For 9 crystals of space group R3 that contain oxygen, the table gives the volume per atom, formation energy and band gap. These values come from calculations with PBEsol, carried out in Quantum ESPRESSO.

| crystal | volume per atom (Å³) | formation energy (eV/atom) | band gap (eV) |
|---|---|---|---|
| LiHgAs3O6 | 19.005 | -1.10 | 2.0 |
| TiRu2BiO6 | 11.519 | -1.43 | 0.0 |
| Ga2InBiO6 | 11.528 | -1.62 | 1.6 |
| Li2NbAsO6 | 10.251 | -2.08 | 3.0 |
| ScTiBi2O6 | 12.637 | -2.25 | 0.0 |
| Li7TaO6 | 9.107 | -2.25 | 4.5 |
| YGa2InO6 | 11.190 | -2.26 | 2.5 |
| CaMgSiCO6 | 11.462 | -2.44 | 4.1 |
| YAl3O6 | 9.634 | -3.18 | 5.0 |

On the whole, crystals with a larger band gap have a smaller volume per atom, though there are exceptions. LiHgAs3O6 does not fit this tendency: its band gap is larger than that of TiRu2BiO6 (2.0 eV against 0.0 eV), yet its volume per atom is larger (19.005 Å³ against 11.519 Å³). Averaged over the 3 crystals that contain bismuth, the band gap comes to 0.5 eV. For the remaining crystals the mean is 3.5 eV.